### Calculated bulk modulus and volume per atom of crystals that contain magnesium

This table gives the bulk modulus and volume per atom for 17 crystals that contain magnesium. The values come from calculations with PBE, done in Quantum ESPRESSO.

```
crystal                    bulk modulus (GPa)  volume per atom (Å³)
MgCoO3 (R-3)                            167.7                   9.6
MgS (wurtzite)                           55.1                  23.1
MgSnN2 (I-42d)                          122.3                  14.3
MgCd2Te2S (Imm2)                         39.9                  31.7
MgBe7 (P-6m2)                            98.8                   9.6
CaMg3O4 (Pm-3m)                         132.9                  11.0
MgCdSeS (P3m1)                           48.6                  26.5
Mg3Zn2CdSe6 (P3m1)                       48.3                  26.2
Mg3Se2S (P3m1)                           48.1                  25.6
MgZn3Se4 (P-43m)                         54.3                  24.3
Mg2ZnCdS4 (I-42m)                        57.9                  23.0
MgS (rock salt)                          74.1                  17.9
MgTiO3 (cubic perovskite)               183.2                  11.2
Mg3Al (Cu3Au type)                       44.4                  21.0
MgPb2SeS2 (Immm)                         54.5                  24.9
Mg3ZnSe4 (P-43m)                         47.3                  26.1
MgGeN2 (R-3m)                           184.3                   9.7
```

For MgBe7 and MgGeN2, the volume per atom is nearly the same, 9.6 Å³ against 9.7 Å³. The bulk modulus differs clearly, 98.8 GPa against 184.3 GPa. In most cases, a larger volume per atom goes with a lower bulk modulus. MgCdSeS and Mg3Al go against this tendency. The volume per atom of MgCdSeS is larger, 26.5 Å³ against 21.0 Å³. Yet its bulk modulus is higher, 48.6 GPa against 44.4 GPa. The volume per atom averages 10.6 Å³ over the 3 crystals that contain oxygen. Over the rest it averages 21.7 Å³.